## Band gap and maximum atomic spin moment across crystals that contain chromium

Using VASP with SCAN, we computed the band gap and maximum atomic spin moment of 8 crystals that contain chromium. The table summarizes the results. Prior to these calculations, each structure was relaxed using rev-vdW-DF2.

| crystal | structure | band gap (eV) | max. spin moment of an atom (μB) |
|---|---|---|---|
| CrFeBr3Cl3 | R3 | 1.123 | 3.9 |
| CrFeI3Br3 | R3 | 0.666 | 3.8 |
| CrWSb2Cl2 | P-6m2 | 0.000 | 3.8 |
| CrSBr | Pmmn | 1.304 | 3.0 |
| CrBr3 | R-3 | 2.345 | 3.0 |
| CrClO | P2/c | 2.724 | 2.8 |
| CrSeS | P3m1 | 0.000 | 2.7 |
| CrS2 | CdI2 type | 0.000 | 2.6 |

No clear link between maximum atomic spin moment and band gap appears in these data. Of all entries, CrFeBr3Cl3 has the largest maximum atomic spin moment, at 3.9 μB, and CrS2 the smallest, at 2.6 μB. For the 3 crystals that contain sulfur, the mean maximum atomic spin moment is 2.8 μB, compared with 3.5 μB for all other entries.